# Computed linear thermal expansion coefficient at 300 K, entropy at 298 K, heat capacity at 300 K and band gap of selected crystals that contain sulfur

This entry collects calculated values of the linear thermal expansion coefficient at 300 K, entropy at 298 K, heat capacity at 300 K and band gap for 6 crystals that contain sulfur. All calculations were carried out in Quantum ESPRESSO at the PBEsol level.

| crystal | linear thermal expansion at 300 K (×10⁻⁶/K) | entropy at 298 K (J/(K·mol of atoms)) | isobaric heat capacity at 300 K (J/(K·mol of atoms)) | band gap (eV) |
|---|---|---|---|---|
| ZnHgS2 (R3m) | 5 | 37 | 23.1 | 0.32 |
| LaYS2 (P4/mmm) | 11 | 32 | 23.8 | 0.00 |
| Sc4SN3 (Pm-3m) | 12 | 19 | 20.9 | 0.00 |
| BaCa3S4 (Pm-3m) | 15 | 33 | 24.0 | 1.88 |
| Zn2SO (P-4m2) | 6 | 26 | 21.7 | 0.51 |
| Sr4SeS3 (Pm-3m) | 14 | 36 | 24.3 | 2.22 |

Crystals with a larger band gap tend, on the whole, to have a higher heat capacity at 300 K as well. An exception is Zn2SO compared with LaYS2: its band gap is larger, 0.51 eV against 0.00 eV, yet its heat capacity at 300 K, 21.7 J/(K·mol of atoms), is lower than the 23.8 J/(K·mol of atoms) of LaYS2.